## Calculated mean nearest-neighbour distance and density of crystals of two elements

For 11 crystals of two elements, the mean nearest-neighbour distance and density were calculated with PBEsol, using VASP. The results are given in the table below. The mean atomic mass column follows from the chemical formula and does not depend on the calculations.

| crystal | structure | mean atomic mass (u) | mean nearest-neighbour distance (Å) | density (g/cm³) |
|---|---|---|---|---|
| ScCl3 | P6_3/m | 38 | 2.50 | 2.306 |
| Al4Ru3 | Cm | 59 | 2.50 | 6.708 |
| NiRu3 | Pmmm | 90 | 2.55 | 11.847 |
| Mn3Ge | P6_3/mmc | 59 | 2.48 | 8.573 |
| InAu3 | Fmmm | 176 | 2.90 | 16.370 |
| Al2Re | CdI2 type | 80 | 2.63 | 9.307 |
| In6O | R-3m | 101 | 2.37 | 5.496 |
| TlPd3 | I4/mmm | 131 | 2.80 | 13.495 |
| ZrV3 | Fm-3m | 61 | 2.69 | 6.759 |
| Cu3Pb | R-3m | 99 | 2.60 | 10.887 |
| Fe2Pb | P6_3/mmc | 106 | 2.60 | 11.642 |

In most cases, a higher density goes together with a higher mean atomic mass. Comparing Mn3Ge with In6O shows an exception. The density of Mn3Ge is higher (8.573 g/cm³ against 5.496 g/cm³), while its mean atomic mass is lower (59 u against 101 u).

Density equals mean atomic mass divided by volume per atom. For In6O, the mean atomic mass is higher than for Mn3Ge, but the volume per atom is 30.4 Å³ against 11.5 Å³. The larger volume explains why In6O is still the less dense of the two. The density ranges from 2.306 g/cm³ for ScCl3 to 16.370 g/cm³ for InAu3.